On the band gap and density of crystals of space group Ibam

Calculations with PBEsol in VASP gave the band gap and density listed here for 14 crystals of space group Ibam. The mean atomic mass was not a calculated result but followed from the formula.

```
crystal,band gap (eV),mean atomic mass (u),density (g/cm³)
La2NCl3,3.284,66.36,4.7
NaAg3S2,1.516,68.45,5.0
Cs2SiP2,1.219,71.17,3.7
Y2Br3N,2.731,71.92,5.1
CuAg3S2,0.721,75.21,6.3
Cs2CrS2,0.000,76.39,4.0
Cs2MnS2,0.995,76.98,4.0
Tl2Cu2SnS4,0.000,86.98,6.6
Zr,0.000,91.22,6.7
WSiGe,0.000,94.85,11.1
Ba2ZnAs2,0.568,97.98,5.5
Sr2Au3PdGe4,0.000,116.31,9.4
Ba2ZnSb2,0.262,116.71,5.6
Ba2HgBi2,0.000,178.64,7.7
```

Where the mean atomic mass was higher, the band gap was usually smaller. A counterexample was Ba2ZnAs2 compared with Cs2CrS2. Its mean atomic mass of 97.98 u exceeded the 76.39 u of Cs2CrS2, but its band gap of 0.568 eV was larger than the 0.000 eV of Cs2CrS2. Although Cs2SiP2 and Y2Br3N were nearly equal in mean atomic mass (71.17 u, 71.92 u), the band gap was 1.219 eV for Cs2SiP2 and 2.731 eV for Y2Br3N.